The gap between filled and empty levels, distance to the site's neighbours and change in volume per atom in the following table are calculated values. They were obtained with LDA in CP2K for 13 tellurium-doped crystals that contain sulfur.

```
crystal,crystal structure,defect,gap between filled and empty levels (eV),mean distance to neighbours (Å),change in volume (%)
ZnS,P6_3mc,"Te-doped, cell of 48 atoms",1.614,2.5136,1.693
GaS,R-3m,"Te-doped, cell of 52 atoms",1.362,2.5844,1.981
CdZnS2,P3m1,"Te-doped, cell of 36 atoms",1.186,2.6204,2.117
Sb2SeSI2,Pmc2_1,"Te-doped, cell of 24 atoms",0.985,2.8853,1.868
ZnCdSeS,R3m,"Te-doped, cell of 28 atoms",0.953,2.6306,1.614
Cd6SeS5,Cm,"Te-doped, cell of 24 atoms",0.686,2.7349,2.687
MoSeS,C2/m,"Te-doped, cell of 24 atoms",0.683,2.6850,3.088
SnS2,Fd-3m,"Te-doped, cell of 48 atoms",0.628,2.8329,1.416
MoS2,P6_3/mmc,"Te-doped, cell of 24 atoms",0.619,2.6861,3.531
GaIn3Se2S2,P3m1,"Te-doped, cell of 32 atoms",0.361,2.7527,1.712
TiSnSeS3,P3m1,"Te-doped, cell of 24 atoms",0.000,2.7761,2.358
HgS,zinc blende,"Te-doped, cell of 32 atoms",0.000,2.7514,1.963
ZrSnS4,P2/m,"Te-doped, cell of 24 atoms",0.000,2.9105,3.379
```

In most cases, the crystals whose distance to the site's neighbours is larger are those whose gap between filled and empty levels is smaller. Not every pair fits. Take Te-doped Sb2SeSI2 (distance to the site's neighbours 2.8853 Å, gap between filled and empty levels 0.985 eV) and Te-doped MoS2 (distance to the site's neighbours 2.6861 Å, gap between filled and empty levels 0.619 eV): Te-doped Sb2SeSI2 has the larger distance to the site's neighbours, yet its gap between filled and empty levels is larger. A further exception appears when Te-doped SnS2 is compared with Te-doped HgS. The distance to the site's neighbours of Te-doped SnS2 is larger, at 2.8329 Å versus 2.7514 Å, while the gap between filled and empty levels of Te-doped SnS2 is larger, at 0.628 eV versus 0.000 eV. Averaged over the 3 crystals that contain zinc, the gap between filled and empty levels comes to 1.251 eV. The other crystals average 0.532 eV.